### Point defects in crystals that contain tin: defect formation energy and maximum shift of a host atom

Here are defect formation energy and maximum shift of a host atom of 19 point defects in crystals that contain tin. Every number comes from a PET-OMAD-S calculation in UPET 0.3.1.

```json
[
  {"crystal": "TaSiSnC", "crystal structure": "Pmm2", "defect": "Si-on-C antisite, cell of 32 atoms", "defect formation energy (eV)": -4.09, "max. shift of a host atom (Å)": 1.101},
  {"crystal": "Sn", "crystal structure": "diamond", "defect": "Li interstitial, cell of 33 atoms", "defect formation energy (eV)": -0.61, "max. shift of a host atom (Å)": 0.077},
  {"crystal": "Si3GeSnC3", "crystal structure": "P3m1", "defect": "C vacancy (site 2 of 3), cell of 31 atoms", "defect formation energy (eV)": -0.59, "max. shift of a host atom (Å)": 1.274},
  {"crystal": "HfWSi4Sn2O16", "crystal structure": "P-4m2", "defect": "Hf-on-Si antisite (site 2 of 3), cell of 24 atoms", "defect formation energy (eV)": -0.36, "max. shift of a host atom (Å)": 0.677},
  {"crystal": "Si7Sn", "crystal structure": "P-4m2", "defect": "Sn-on-Si antisite (site 1 of 4), cell of 32 atoms", "defect formation energy (eV)": -0.09, "max. shift of a host atom (Å)": 0.186},
  {"crystal": "CuSnPF", "crystal structure": "P4/mmm", "defect": "Sn-on-Cu antisite, cell of 32 atoms", "defect formation energy (eV)": -0.05, "max. shift of a host atom (Å)": 1.029},
  {"crystal": "Cu2Ag10Sn3Sb", "crystal structure": "Pm", "defect": "Ag vacancy (site 7 of 10), cell of 31 atoms", "defect formation energy (eV)": 0.30, "max. shift of a host atom (Å)": 0.260},
  {"crystal": "Ba3ZrSn2O9", "crystal structure": "P4/mmm", "defect": "Li interstitial, cell of 31 atoms", "defect formation energy (eV)": 0.43, "max. shift of a host atom (Å)": 0.376},
  {"crystal": "SiSn7", "crystal structure": "P3m1", "defect": "Si vacancy, cell of 31 atoms", "defect formation energy (eV)": 0.59, "max. shift of a host atom (Å)": 1.718},
  {"crystal": "CdRh2Sn", "crystal structure": "Heusler", "defect": "Cd vacancy, cell of 31 atoms", "defect formation energy (eV)": 0.89, "max. shift of a host atom (Å)": 0.068},
  {"crystal": "Li4Mg2SnPb", "crystal structure": "R-3m", "defect": "Li-on-Sn antisite, cell of 32 atoms", "defect formation energy (eV)": 1.36, "max. shift of a host atom (Å)": 0.047},
  {"crystal": "AgSnSe2", "crystal structure": "R-3m", "defect": "Se vacancy, cell of 27 atoms", "defect formation energy (eV)": 1.54, "max. shift of a host atom (Å)": 0.149},
  {"crystal": "Li2Ag4GeSn", "crystal structure": "R-3m", "defect": "Ge-on-Li antisite, cell of 32 atoms", "defect formation energy (eV)": 1.71, "max. shift of a host atom (Å)": 0.328},
  {"crystal": "Ga4SnSe7", "crystal structure": "Pc", "defect": "Sn-on-Se antisite (site 6 of 7), cell of 24 atoms", "defect formation energy (eV)": 1.86, "max. shift of a host atom (Å)": 0.718},
  {"crystal": "Si4GeSn2C5", "crystal structure": "Cm", "defect": "C vacancy (site 4 of 5), cell of 35 atoms", "defect formation energy (eV)": 1.92, "max. shift of a host atom (Å)": 0.949},
  {"crystal": "Si7Ge2SnC6", "crystal structure": "Pm", "defect": "Sn-on-Si antisite (site 7 of 7), cell of 32 atoms", "defect formation energy (eV)": 2.28, "max. shift of a host atom (Å)": 0.206},
  {"crystal": "Si4GeSn", "crystal structure": "P-1", "defect": "Ge vacancy, cell of 35 atoms", "defect formation energy (eV)": 2.37, "max. shift of a host atom (Å)": 0.594},
  {"crystal": "Si2GeSn", "crystal structure": "Pmm2", "defect": "Sn vacancy, +2% biaxial strain in the (001) plane, cell of 31 atoms", "defect formation energy (eV)": 2.41, "max. shift of a host atom (Å)": 0.641},
  {"crystal": "Sn3SeS2", "crystal structure": "P-3m1", "defect": "Se interstitial, cell of 25 atoms", "defect formation energy (eV)": 2.61, "max. shift of a host atom (Å)": 0.649}
]
```

Sorted by defect formation energy, the maximum shift of a host atom values are scattered without a clear pattern. Mean maximum shift of a host atom: 0.816 Å for the 9 crystals that contain silicon, 0.370 Å for the remaining ones. Of all entries, the Si vacancy in SiSn7 has the largest maximum shift of a host atom, at 1.718 Å. The Li-on-Sn antisite in Li4Mg2SnPb has the smallest, at 0.047 Å.

The energies are for neutral defects, and atoms added or removed are exchanged with the pure elements.